The table below lists 13 films that contain tin. For each crystal it gives the ionisation energy and minimum direct gap. All values were calculated with PBEsol in GPAW 26.7.0 with local orbitals.

| crystal | crystal structure | film | ionisation energy (eV) | minimum direct gap (eV) |
|---|---|---|---|---|
| SnTe(001) | rock salt | 15.7 Å | 4.0 | 0.26 |
| SnPbTe2(110) | – | 10 Å, Sn at the surface | 4.0 | 0.29 |
| GeSnTe2(010) | Cm | 4.3 Å | 4.4 | 0.74 |
| Sn2PbO3(010) | P2_1/m | 5.9 Å | 4.4 | 1.37 |
| Ge3Sn(11-20) | P3m1 | 8.3 Å, H-capped | 4.5 | 1.27 |
| SiGeSn(100) | Imm2 | 6.2 Å, H-capped | 4.5 | 1.26 |
| Ge2SnPb3Te6(110) | – | 10 Å, Ge at the surface | 4.5 | 0.46 |
| GeSnN2(010) | Ima2 | 7.7 Å | 4.7 | 1.96 |
| GeSn(110) | zinc blende | 4.3 Å, H-capped | 4.8 | 1.93 |
| ZnSnTe3(11-20) | R3m | 4.2 Å | 4.8 | 1.01 |
| Mg3ZnSnO5(100) | – | 9 Å, Sn at the surface | 5.2 | 1.01 |
| SnF2(111) | fluorite | 13.4 Å | 5.3 | 3.51 |
| Zn2GeSn2O8(100) | C2/m | 15.6 Å | 7.4 | 1.77 |

Let us start with the minimum direct gap. SnF2(111) has the largest minimum direct gap in the table, at 3.51 eV. SnTe(001) has the smallest, at 0.26 eV. There is a tendency in the table. Crystals with a higher ionisation energy generally show a larger minimum direct gap. It holds for most crystals, but not necessarily for all.

Be careful with this trend. For ZnSnTe3(11-20), the ionisation energy is 4.8 eV and the minimum direct gap is 1.01 eV. For Sn2PbO3(010), the ionisation energy is 4.4 eV and the minimum direct gap is 1.37 eV. Here the higher ionisation energy comes with a minimum direct gap that is smaller. The same kind of exception appears with Mg3ZnSnO5(100) and GeSnN2(010). With 5.2 eV, Mg3ZnSnO5(100) has the higher ionisation energy of the two, since GeSnN2(010) has 4.7 eV. Its minimum direct gap, however, is smaller. It is 1.01 eV for Mg3ZnSnO5(100) and 1.96 eV for GeSnN2(010). Mg3ZnSnO5(100) and SnF2(111) make an instructive pair. The ionisation energy is 5.2 eV for Mg3ZnSnO5(100) and 5.3 eV for SnF2(111). The minimum direct gap, however, is 1.01 eV for Mg3ZnSnO5(100) and 3.51 eV for SnF2(111). Take the 5 crystals that contain tellurium. Their minimum direct gap averages 0.55 eV. The other crystals average 1.76 eV.